Minimum direct gaps in crystals of space group Cmc2_1, computed values

For 12 crystals of space group Cmc2_1, minimum direct gaps were computed using rev-vdW-DF2 in Quantum ESPRESSO, and the results are collected below. The column for mean atomic mass is taken from the formula of each crystal.

| crystal | minimum direct gap (eV) | mean atomic mass (u) |
|---|---|---|
| ZnSnO2 | 1.3 | 54.0 |
| IF3 | 1.9 | 46.0 |
| Ge4TeSe3 | 0.7 | 81.9 |
| GePbO2 | 1.8 | 78.0 |
| GeO | 2.3 | 44.3 |
| SnPbO2 | 1.7 | 89.5 |
| BrF3 | 2.2 | 34.2 |
| AsP | 0.3 | 52.9 |
| HBr | 4.5 | 40.5 |
| AsN | 1.7 | 44.5 |
| CdSnO2 | 1.3 | 65.8 |
| HF | 7.8 | 10.0 |

In general, the mean atomic mass falls as the minimum direct gap rises, with a few departures. Not every pair fits. SnPbO2 has 1.7 eV for the minimum direct gap and AsP has 0.3 eV, but the mean atomic mass of SnPbO2 (89.5 u) is higher than that of AsP (52.9 u). Splitting the table, the 3 crystals that contain fluorine give a mean minimum direct gap of 4.0 eV, and the remaining ones 1.7 eV. Of all entries, HF has the largest minimum direct gap (7.8 eV) and AsP the smallest (0.3 eV).